# Table of volume per atom and density for crystals that contain aluminium

Using VASP, the volume per atom and density of the 16 crystals that contain aluminium collected in this table were computed with PBE. The column of mean atomic masses is derived from the formulas rather than computed.

| crystal | structure | mean atomic mass (u) | volume per atom (Å³) | density (g/cm³) |
|---|---|---|---|---|
| HfAl3O4 | Im-3m | 40.4 | 10.88 | 6.170 |
| Al2Ga3As5 | C2 | 63.8 | 23.72 | 4.465 |
| Al5GaAs6 | P1 | 54.5 | 23.61 | 3.834 |
| Al3Sn2H3 | Pm-3m | 40.2 | 17.84 | 3.739 |
| Al3AsN2 | I-4m2 | 30.6 | 13.99 | 3.636 |
| Al3N2 | R-3m | 21.8 | 10.01 | 3.615 |
| Al4AsN3 | P3m1 | 28.1 | 13.05 | 3.577 |
| Ba2Al | antifluorite | 100.5 | 48.58 | 3.437 |
| Al3S4I | P-43m | 42.0 | 21.72 | 3.212 |
| AlP2 | R-3m | 29.6 | 16.00 | 3.076 |
| Al3BN2 | Cmc2_1 | 20.0 | 11.74 | 2.823 |
| AlB3P4 | P3m1 | 22.9 | 13.74 | 2.769 |
| AlClF2 | I4/mmm | 25.1 | 18.00 | 2.316 |
| Be2Al5 | P4/mmm | 21.8 | 15.77 | 2.301 |
| Rb3Al | Cu3Au type | 70.8 | 56.52 | 2.081 |
| Mg2Al3 | P-3m1 | 25.9 | 21.29 | 2.021 |

Crystals with a higher mean atomic mass tend to have a larger volume per atom as well. This does not hold for HfAl3O4 compared with AlClF2. With a higher mean atomic mass, 40.4 u versus 25.1 u, HfAl3O4 nonetheless has a smaller volume per atom, 10.88 Å³ versus 18.00 Å³. With 56.52 Å³, Rb3Al shows the largest volume per atom in the table, while the smallest volume per atom, 10.01 Å³, belongs to Al3N2.